## Values of gap between filled and empty levels and maximum atomic spin moment in gallium-doped crystals

Below are 6 gallium-doped crystals with their gap between filled and empty levels and maximum atomic spin moment, each calculated with r2SCAN using GPAW 26.7.0.

| crystal | crystal structure | defect | gap between filled and empty levels (eV) | max. spin moment of an atom (μB) |
|---|---|---|---|---|
| C | Ia-3 | Ga-doped, cell of 32 atoms | 0.157 | 0.226 |
| TiSnS4 | I-4 | Ga-doped, cell of 30 atoms | 0.000 | 0.098 |
| Cs2SiF6 | Fm-3m | Ga-doped, cell of 36 atoms | 0.000 | 0.105 |
| CdBr2 | – | Ga-doped, sheet, cell of 36 atoms | 0.567 | 0.329 |
| PbCl2 | Pnma | Ga-doped, cell of 24 atoms | 1.166 | 0.353 |
| Si3SnC4 | P-43m | Ga-doped, cell of 64 atoms | 0.000 | 0.030 |

In most pairs of crystals, the one with the larger maximum atomic spin moment also has the larger gap between filled and empty levels.